## Table of Fermi velocity and density: crystals of space group R3m

Logged here are 12 crystals of space group R3m with their Fermi velocity and density, computed at the r2SCAN+rVV10 level using VASP. The column of mean atomic mass comes from the chemical formula, not from the calculations.

| crystal | mean Fermi velocity (×10⁵ m/s) | mean atomic mass (u) | density (g/cm³) |
|---|---|---|---|
| PdPtSe2 | 6.6 | 114.86 | 9.72 |
| ZrCrCN | 4.1 | 42.31 | 6.46 |
| SnTeSe | 6.8 | 108.43 | 6.53 |
| HgSnBi2 | 5.5 | 184.31 | 8.09 |
| PdPtS2 | 6.0 | 91.41 | 8.62 |
| NbSe2 | 2.3 | 83.62 | 6.24 |
| InBAsP | 7.8 | 57.88 | 5.27 |
| TaGe2Sb | 3.7 | 111.99 | 9.03 |
| PdPtTe2 | 8.0 | 139.18 | 10.08 |
| GeSnC2 | 4.0 | 53.84 | 6.48 |
| TaSiC2 | 4.4 | 58.26 | 7.62 |
| TaTeS | 2.2 | 113.54 | 8.12 |

No obvious pattern links the Fermi velocity of these crystals to their mean atomic mass.